This table collects calculated lattice parameter b and lattice parameter a for 9 crystals of space group Pm that contain phosphorus. The method throughout is r2SCAN+D3(BJ), and the program is VASP.

```
crystal,b (Å),a (Å)
Al4Ga2Sb3As2P,4.144,7.17
Al4Ga2Sb3P3,4.088,7.08
Ti2P3I3,3.470,7.07
Ga2In2AsP3,4.027,6.97
TiSiP2I2,3.567,6.51
ReWMo2P4I4,3.442,6.17
Hf2P3I3,3.820,6.07
Zr2P3I3,3.865,5.94
AlInB6P4N4,3.026,5.42
```

Among these crystals the lattice parameter a is largest for Al4Ga2Sb3As2P and smallest for AlInB6P4N4, with values of 7.17 Å and 5.42 Å. The lattice parameter a and the lattice parameter b tend to go together here. Where the lattice parameter a is larger, the lattice parameter b is mostly larger as well. Ti2P3I3 and Zr2P3I3 show an exception. The lattice parameter a is larger for Ti2P3I3 (7.07 Å, against 5.94 Å for Zr2P3I3), yet the lattice parameter b of Ti2P3I3 is smaller: 3.470 Å against 3.865 Å. The 3 crystals that contain gallium have a mean lattice parameter a of 7.07 Å. For the others the mean is 6.20 Å. The series Ti2P3I3 7.07 Å, Zr2P3I3 5.94 Å, Hf2P3I3 6.07 Å replaces one element by the next member of its group at each step. The lattice parameter a does not move the same way throughout.